**Calculated ionisation energy and band gap of films with (11-20) faces that contain arsenic**

For 7 films with (11-20) faces that contain arsenic, we collect here the ionisation energy and band gap as calculated with PBE using CP2K. The geometries were taken from an earlier relaxation carried out with r2SCAN.

```json
[
  {"crystal": "SrAgAs(11-20)", "crystal structure": "P6_3/mmc", "film": "4.4 Å", "ionisation energy (eV)": 3.77, "band gap (eV)": 0.6},
  {"crystal": "Al3AsPN(11-20)", "crystal structure": "P3m1", "film": "3.7 Å", "ionisation energy (eV)": 5.66, "band gap (eV)": 1.7},
  {"crystal": "GaIn2Sb2As(11-20)", "crystal structure": "P3m1", "film": "6.6 Å", "ionisation energy (eV)": 4.70, "band gap (eV)": 0.3},
  {"crystal": "AlIn2SbAs2(11-20)", "crystal structure": "P3m1", "film": "8.6 Å", "ionisation energy (eV)": 4.85, "band gap (eV)": 1.0},
  {"crystal": "Ga4SbAsP2(11-20)", "crystal structure": "R3m", "film": "10.2 Å", "ionisation energy (eV)": 4.77, "band gap (eV)": 0.7},
  {"crystal": "Al3SbAs2(11-20)", "crystal structure": "P3m1", "film": "4.1 Å", "ionisation energy (eV)": 5.43, "band gap (eV)": 1.9},
  {"crystal": "In2AsP(11-20)", "crystal structure": "R3m", "film": "8.5 Å", "ionisation energy (eV)": 5.12, "band gap (eV)": 1.1}
]
```

- Among these crystals, Al3SbAs2(11-20) has the largest band gap at 1.9 eV, while GaIn2Sb2As(11-20) has the smallest at 0.3 eV.
- The ionisation energy and the band gap tend to rise together, with a higher ionisation energy generally accompanied by a larger band gap.
- Still, there are departures from the trend, such as Al3AsPN(11-20) and Al3SbAs2(11-20). Here Al3AsPN(11-20) has the higher ionisation energy, at 5.66 eV against 5.43 eV, while its band gap is smaller, at 1.7 eV against 1.9 eV.
- On average, the band gap comes to 1.5 eV for the 3 crystals that contain aluminium and to 0.7 eV for the others.